### A table of minimum direct gap and ionisation energy for films that contain lead

In the table that follows, each of 8 films that contain lead is listed with its minimum direct gap and ionisation energy, as calculated in VASP 6.6.1 with r2SCAN. We start from structures that had already been relaxed with PBEsol.

| crystal | crystal structure | film | minimum direct gap (eV) | ionisation energy (eV) |
|---|---|---|---|---|
| CaPb2Sb2(0001) | – | 8 Å, Pb at the surface | 0.2 | 3.22 |
| Pb4Te2SeS(010) | C2/m | 11.0 Å | 0.6 | 4.58 |
| Pb4SeS3(10-10) | R-3m | 3.6 Å | 1.0 | 4.58 |
| Pb2SeS(11-20) | R-3m | 8.5 Å | 1.5 | 4.80 |
| Pb5SeS4(11-20) | R-3m | 8.4 Å | 1.6 | 4.78 |
| PbHCl(11-20) | P6_3/mmc | 3.9 Å | 1.6 | 5.10 |
| CsPbBr3(010) | Pnma | 9.1 Å | 3.6 | 6.15 |
| PbCl2(110) | fluorite | 12.2 Å | 3.8 | 6.81 |

The minimum direct gap is largest for PbCl2(110), at 3.8 eV, and smallest for CaPb2Sb2(0001), at 0.2 eV. The minimum direct gap and the ionisation energy tend to rise together: where the minimum direct gap is larger, the ionisation energy is usually higher too. A case that runs against it is Pb5SeS4(11-20), whose minimum direct gap of 1.6 eV exceeds the 1.5 eV of Pb2SeS(11-20), while its ionisation energy of 4.78 eV is lower than the value for Pb2SeS(11-20), 4.80 eV.